Table of Debye temperature and c-axis product of resistivity and mean free path: crystals of space group P3m1

Here we compare 12 crystals of space group P3m1 by their Debye temperature and c-axis product of resistivity and mean free path. The values are not measured but calculated, with PBEsol in VASP.

```
crystal  elastic Debye temperature (K)  c-axis product of resistivity and mean free path (×10⁻¹⁶ Ω m²)
TiWC                               487                                                            35.9
TaVC                               487                                                            23.9
NbVCO                              656                                                            22.0
MnFeNi                             602                                                            14.9
Ta2VWC2                            457                                                            12.8
TiMoN                              617                                                            10.6
CuAgRu                             331                                                            10.4
VMoC                               656                                                             8.1
NbSiC2                             609                                                             7.8
AlCuPt                             316                                                             7.7
NbVBC                              739                                                             7.7
WMoB                               512                                                             7.6
```

The c-axis product of resistivity and mean free path and the Debye temperature of these crystals do not appear to be related in any clear way.